Crystals that contain calcium: effective hole mass and minimum direct gap

For 11 crystals that contain calcium, effective hole mass and minimum direct gap were calculated with PBEsol in SIESTA, and the table gives the results. Before these calculations, all structures had been relaxed with PBE.

```
crystal    structure  hole mass (mₑ)  minimum direct gap (eV)
BaCaMg2O4     P4/mmm             0.9                      0.6
CaZnCd2O4       P3m1             0.9                      0.6
CaPt3PbO8        R3m             1.4                      0.6
Ca4TeCI2        C2/m             1.9                      1.1
CaZnPt3O8        R3m             3.6                      1.3
KCa4AsO3       P-6m2             2.1                      1.7
CaAl2S4       spinel             1.8                      2.6
CaYScO4         I4mm             1.3                      3.5
Ca4HfO6         R-3c             1.8                      3.7
SrCaHf2O6      I-42m             1.0                      4.1
CaYGaO4         I4mm             1.4                      4.1
```

Across these crystals, minimum direct gap and effective hole mass appear unrelated.